### Table: minimum direct gap and volume per atom of crystals of space group P-3m1

For 8 crystals of space group P-3m1, the minimum direct gap and volume per atom were calculated with AM05 using SIESTA 5.4.2. The results are tabulated below.

```
crystal     minimum direct gap (eV)  volume per atom (Å³)
W2MoO9                         0.40                 13.79
Li2GaRhO4                      0.47                 11.44
Li2ScRhO4                      1.31                 12.13
BaSr2Ti3O9                     2.02                 12.10
RbNaSeO4                       3.13                 16.94
BaSr2Zr3O9                     3.38                 14.32
BaSr2Hf3O9                     3.81                 14.00
La2O3                          3.98                 16.18
```

In most cases, a crystal with a larger volume per atom also showed a larger minimum direct gap. Against this tendency, the minimum direct gap of W2MoO9 (0.40 eV) was smaller than that of BaSr2Ti3O9 (2.02 eV), even though W2MoO9 had the larger volume per atom (13.79 Å³ against 12.10 Å³).